We calculated the substitution energy and change in volume per atom of 19 fluorine-doped crystals that contain oxygen with SevenNet-0+D3(BJ) as implemented in SevenNet, and the values are collected in the table.

```
crystal    crystal structure                                                              defect  substitution energy (eV)  change in volume (%)
Ba2LaRuO6                R-3                                           F-doped, cell of 30 atoms                     −1.31                  0.53
HfO2               CdI2 type                                           F-doped, cell of 27 atoms                      0.79                  2.13
MgSiO3                  C2/m                                           F-doped, cell of 30 atoms                      1.84                  2.28
Al2O3                   R-3c                                           F-doped, cell of 40 atoms                      1.64                  1.51
Sr3PbO                 Pm-3m                                           F-doped, cell of 35 atoms                      0.18                  0.98
ScAlIn2O6              P-6m2                                           F-doped, cell of 30 atoms                     −0.16                  1.16
GeSn3O8                 Pmmm                                           F-doped, cell of 24 atoms                      0.40                  2.53
TiSi2O6                   C2                                           F-doped, cell of 36 atoms                      0.76                  1.10
Na4SeSO8                F222                                           F-doped, cell of 28 atoms                     −0.66                  1.98
BaGeP2O8                C2/m                                           F-doped, cell of 36 atoms                      0.74                  0.33
NaTi2BiO6               C2/m                                           F-doped, cell of 30 atoms                     −0.27                  1.04
LaClO                 P4/nmm                                           F-doped, cell of 24 atoms                     −1.11                 −1.06
BiSbO4                  Cmmm                                           F-doped, cell of 24 atoms                     −0.91                  1.55
ZnCdSiO4          I2_12_12_1                                           F-doped, cell of 28 atoms                      0.13                  2.71
LiNbO2              P6_3/mmc                                           F-doped, cell of 32 atoms                      0.46                 −0.40
BaTiO3                  Pmm2  F-doped, +0.8% biaxial strain in the (100) plane, cell of 40 atoms                     −0.81                  1.01
MgZn3O4                 P3m1                                           F-doped, cell of 32 atoms                      0.41                  1.84
Y2O3                   P-3m1   F-doped, +1% biaxial strain in the (0001) plane, cell of 30 atoms                      0.47                  0.38
CaSeO4                I4_1/a                                           F-doped, cell of 24 atoms                     −0.93                  1.85
```

The highest substitution energy in the set belonged to F-doped MgSiO3, at 1.84 eV, while F-doped Ba2LaRuO6 had the lowest substitution energy, at −1.31 eV. No clear relation between the change in volume per atom and the substitution energy was found in this table. Grouping the crystals showed that the 3 that contain silicon had an average substitution energy of 0.91 eV, while the remaining ones had an average of −0.07 eV.